**Calculated band gap, formation energy and mean nearest-neighbour distance for crystals of space group F-43m**

The table lists band gap, formation energy and mean nearest-neighbour distance for 15 crystals of space group F-43m, calculated with PBEsol in ABINIT 10.8.3.

| crystal | band gap (eV) | formation energy (eV/atom) | mean nearest-neighbour distance (Å) |
|---|---|---|---|
| MgZnAl4O8 | 4.42 | -2.89 | 1.9197 |
| BaSrZnWO6 | 2.99 | -2.53 | 2.1166 |
| ZrSi5N8 | 3.15 | -1.10 | 1.8591 |
| AlCuWMo | 0.00 | 0.17 | 2.6544 |
| Sc4ZnCdO8 | 3.07 | -2.95 | 2.0710 |
| ZnGa4CdO8 | 2.02 | -1.78 | 2.0030 |
| CaMgFeH6 | 1.47 | -0.47 | 1.7439 |
| SrMgFeH6 | 1.38 | -0.41 | 1.7723 |
| AlCuAgPd | 0.00 | -0.34 | 2.6355 |
| TiAlWMo | 0.00 | -0.12 | 2.7081 |
| GaAgPtRu | 0.00 | 0.01 | 2.6716 |
| CsRbScTlCl6 | 3.26 | -1.93 | 2.7982 |
| CsRbAl2Cl6 | 1.70 | -1.57 | 2.6515 |
| TiNbRuMo | 0.00 | -0.35 | 2.7057 |
| ZnAl4CdO8 | 3.27 | -2.60 | 1.9363 |

In most cases a crystal with a larger band gap has a lower formation energy. Compared with BaSrZnWO6, ZrSi5N8 has the larger band gap (3.15 eV against 2.99 eV), yet its formation energy of -1.10 eV/atom is higher than the -2.53 eV/atom of BaSrZnWO6. The tendency fails for CsRbScTlCl6 and Sc4ZnCdO8 too: although the band gap of CsRbScTlCl6 (3.26 eV) is larger than that of Sc4ZnCdO8 (3.07 eV), its formation energy (-1.93 eV/atom) is higher than that of Sc4ZnCdO8 (-2.95 eV/atom).